Minimum optical phonon frequency and maximum zone-centre phonon frequency without LO shift of crystals of space group I4/mmm

Let me start with what is in the table: 13 crystals of space group I4/mmm and their minimum optical phonon frequency and maximum zone-centre phonon frequency without LO shift, each value from a VASP calculation with rev-vdW-DF2.

```
crystal,min. optical phonon at Γ (cm⁻¹),"max. phonon at Γ, no LO shift (cm⁻¹)"
HfH2,1055.18,1400.74
TiH2,1100.46,1389.45
Ca2SiO4,197.73,736.70
LiF,173.86,460.32
Al3Mo,192.26,370.33
HgF,41.81,326.16
LiCl,101.78,273.75
HgCl,38.03,254.72
WAs2,120.48,199.35
HgBr,33.77,198.51
HgI,26.38,172.38
PdSn2,58.70,121.70
PdPb2,45.78,105.36
```

There's a trend here: go to a higher minimum optical phonon frequency and the maximum zone-centre phonon frequency without LO shift tends to be higher too. One exception is WAs2 against HgF: WAs2 has the higher minimum optical phonon frequency (120.48 cm⁻¹ against 41.81 cm⁻¹), yet its maximum zone-centre phonon frequency without LO shift is lower, 199.35 cm⁻¹ against 326.16 cm⁻¹. Nothing in the table has a minimum optical phonon frequency above that of TiH2, 1100.46 cm⁻¹, or below that of HgI, 26.38 cm⁻¹.